In GPAW 26.7.0, with PBE, the electron affinity and band gap were calculated for 9 films that contain nitrogen, and the table reports the results. All calculations start from structures previously relaxed with PBEsol.

```
crystal,crystal structure,film,electron affinity (eV),band gap (eV)
InN(110),zinc blende,8.8 Å,4.71,0.470
Ta2VN5(001),–,"10 Å, V at the surface",4.51,0.966
Al2PN(11-20),R3m,5.2 Å,4.36,0.828
ScGaIn2N4(010),–,"9 Å, Ga at the surface",4.31,0.302
GaN(110),zinc blende,4.9 Å,4.23,1.343
Zn2NCl(010),Pna2_1,10.9 Å,4.09,2.174
Y2Si3N4O3(100),P-42_1m,7.6 Å,2.99,1.411
Ca2IN(11-20),R-3m,7.5 Å,2.03,1.354
AlN(001),rock salt,22.2 Å,1.35,3.304
```

The largest electron affinity in the table belongs to InN(110) (4.71 eV), the smallest to AlN(001) (1.35 eV). Taken over the whole table, a smaller electron affinity is mostly found together with a larger band gap. Compare Ta2VN5(001) and ScGaIn2N4(010). Although the band gap of Ta2VN5(001) is larger (0.966 eV against 0.302 eV), its electron affinity (4.51 eV) is larger than the 4.31 eV of ScGaIn2N4(010).